Logged here are 11 crystals with the wurtzite structure with their minimum direct gaps, computed at the G0W0@PBE level using VASP 6.6.1. These runs used structures relaxed previously with PBEsol. Mean atomic masses are worked out from the formulae alone and are not part of the computed results.

| crystal | mean atomic mass (u) | minimum direct gap (eV) |
|---|---|---|
| AgCl | 72 | 2.5 |
| BN | 12 | 10.3 |
| BAs | 43 | 3.0 |
| InP | 73 | 1.3 |
| GaP | 50 | 2.2 |
| AlP | 29 | 3.3 |
| BeS | 21 | 6.7 |
| BP | 21 | 3.6 |
| SnS | 75 | 0.9 |
| LiF | 13 | 12.0 |
| CuCl | 49 | 1.7 |

Minimum direct gap runs from 0.9 eV for SnS up to 12.0 eV for LiF. Where the mean atomic mass is higher, the minimum direct gap is mostly smaller, though not in every case. It does not hold for AgCl against CuCl: mean atomic mass 72 u against 49 u, but minimum direct gap 2.5 eV against 1.7 eV, so the minimum direct gap of AgCl is larger.